## Surface energy and density of states near the Fermi level for a set of films with (110) faces that contain platinum

Calculations with PBEsol in the unnamed plane-wave code give the surface energy and density of states near the Fermi level for each of the 14 films with (110) faces that contain platinum in the table.

<table>
<tr><th>crystal</th><th>crystal structure</th><th>film</th><th>surface energy (J/m²)</th><th>DOS within 0.2 eV of the Fermi level (states/eV per atom)</th></tr>
<tr><td>PdPtSiGe(110)</td><td>Pmc2_1</td><td>9.3 Å</td><td>1.181</td><td>0.4</td></tr>
<tr><td>ZnCuAgPt(110)</td><td>Pmm2</td><td>11.2 Å</td><td>1.289</td><td>0.4</td></tr>
<tr><td>Zn2NiPt(110)</td><td>Pmmm</td><td>6.4 Å</td><td>1.628</td><td>0.5</td></tr>
<tr><td>ScInPdPt(110)</td><td>F-43m</td><td>6.9 Å</td><td>1.315</td><td>0.6</td></tr>
<tr><td>Mg2TaPt3(110)</td><td>P4/mmm</td><td>8.1 Å</td><td>1.990</td><td>0.6</td></tr>
<tr><td>LaPt2Si2(110)</td><td>P4/nmm</td><td>6.4 Å</td><td>1.460</td><td>0.7</td></tr>
<tr><td>YPt2Ge2(110)</td><td>P4/nmm</td><td>6.3 Å</td><td>1.309</td><td>0.7</td></tr>
<tr><td>MgNbPt2(110)</td><td>P4/mmm</td><td>8.1 Å</td><td>2.200</td><td>0.8</td></tr>
<tr><td>VNiPt(110)</td><td>Pmmm</td><td>6.4 Å</td><td>2.333</td><td>0.8</td></tr>
<tr><td>MnFeNiPt(110)</td><td>P4mm</td><td>7.6 Å</td><td>2.308</td><td>0.9</td></tr>
<tr><td>Fe5Ni4Pt(110)</td><td>P4/mmm</td><td>7.2 Å</td><td>2.615</td><td>1.1</td></tr>
<tr><td>Fe4CoPt5(110)</td><td>P4/mmm</td><td>7.6 Å</td><td>2.571</td><td>1.1</td></tr>
<tr><td>CoNiPtRu(110)</td><td>P4mm</td><td>5.6 Å</td><td>2.799</td><td>1.5</td></tr>
<tr><td>Pt(110)</td><td>fcc</td><td>6.9 Å</td><td>2.278</td><td>1.9</td></tr>
</table>

The surface energy ranges from 1.181 J/m² for PdPtSiGe(110) to 2.799 J/m² for CoNiPtRu(110). The density of states near the Fermi level mostly follows the surface energy: crystals with a higher surface energy generally show a higher density of states near the Fermi level. The trend does not hold for Zn2NiPt(110) and YPt2Ge2(110). Although Zn2NiPt(110) has the higher surface energy, 1.628 J/m² compared with 1.309 J/m², its density of states near the Fermi level of 0.5 states/eV per atom is lower than that of YPt2Ge2(110), 0.7 states/eV per atom. Among the crystals, 3 contain iron. Their mean surface energy is 2.498 J/m², while the other crystals have a mean of 1.798 J/m².